# Calculated electron affinity, surface energy and band gap of films with (001) faces

We report calculated electron affinity, surface energy and band gap for 12 films with (001) faces. Calculations used r2SCAN in GPAW 26.7.0.

| crystal | crystal structure | film | electron affinity (eV) | surface energy (J/m²) | band gap (eV) |
|---|---|---|---|---|---|
| SnSe(001) | rock salt | 15.0 Å | 3.8 | 0.2 | 0.22 |
| Pb3TeSe2(001) | Immm | 19.8 Å | 4.0 | 0.4 | 0.52 |
| PbSe(001) | rock salt | 9.4 Å | 3.6 | 0.3 | 1.04 |
| AuTeI(001) | P2_1/c | 10.7 Å | 4.9 | 0.2 | 1.25 |
| PbTe(001) | rock salt | 19.3 Å | 3.5 | 0.2 | 1.29 |
| SnS2(001) | Fd-3m | 7.9 Å | 4.9 | 0.4 | 1.35 |
| GaAs(001) | Pa-3 | 6.9 Å | 3.9 | 0.3 | 1.60 |
| InCl(001) | Cmcm | 6.8 Å | 3.1 | 0.2 | 2.29 |
| Y2HfO5(001) | Cmcm | 5.4 Å | 1.1 | 1.5 | 3.01 |
| CsGaS2(001) | C2/c | 11.0 Å | 2.3 | 0.5 | 3.25 |
| NaH(001) | rock salt | 11.9 Å | 0.6 | 0.2 | 3.83 |
| Al2Si2O7(001) | C2/c | 13.2 Å | 1.4 | 1.6 | 5.51 |

A larger band gap is mostly accompanied by a smaller electron affinity. Compared with SnSe(001), SnS2(001) has a larger band gap (1.35 eV against 0.22 eV), while its electron affinity is larger (4.9 eV against 3.8 eV). Another exception concerns GaAs(001) and PbSe(001). Although GaAs(001) has the larger band gap of the two (1.60 eV against 1.04 eV), the electron affinity of GaAs(001) is larger (3.9 eV against 3.6 eV).